Using VASP with r2SCAN, we computed band gap, electron affinity and ionisation energy for 13 films that contain oxygen. The values follow. These calculations use structures relaxed with PBE.

\begin{tabular}{lrrrrr}
\hline
crystal & crystal structure & film & band gap (eV) & electron affinity (eV) & ionisation energy (eV) \\
\hline
NaNO2(010) & Imm2 & 13.7 Å & 2.3 & 4.29 & 6.579 \\
SnO2(100) & Pbcn & 9.6 Å & 1.4 & 6.90 & 8.281 \\
Na6PbO5(100) & I4mm & 11.7 Å & 0.3 & 3.46 & 3.715 \\
MgZnO2(11-20) & P3m1 & 9.9 Å & 2.5 & 3.46 & 5.983 \\
TaAlO4(001) & C2/m & 18.6 Å & 4.3 & 2.90 & 7.175 \\
SrSb2O6(11-20) & P-31m & 5.4 Å & 2.7 & 4.20 & 6.919 \\
HfTiO4(010) & P2\_1/c & 9.5 Å & 3.3 & 4.63 & 7.944 \\
Sr2MgWO6(100) & I4/m & 8.4 Å & 2.1 & 3.39 & 5.510 \\
Na4IrO4(001) & I4/m & 7.1 Å & 0.8 & 3.22 & 3.987 \\
HfSi2O6(001) & – & 8 Å, Hf at the surface & 1.5 & 1.25 & 2.705 \\
ZrO2(010) & – & 8 Å, Zr at the surface & 2.6 & 1.28 & 3.832 \\
CaMnO3(100) & Pnma & 5.4 Å & 1.2 & 4.55 & 5.786 \\
Ba2PbO4(001) & I4/mmm & 20.1 Å & 1.5 & 2.70 & 4.159 \\
\hline
\end{tabular}

Of all entries, SnO2(100) has the largest electron affinity, at 6.90 eV, and HfSi2O6(001) the smallest, at 1.25 eV. Crystals whose electron affinity is larger tend to have a higher ionisation energy as well. Compared with TaAlO4(001), CaMnO3(100) has a larger electron affinity (4.55 eV, 2.90 eV) and still a lower ionisation energy (5.786 eV, 7.175 eV).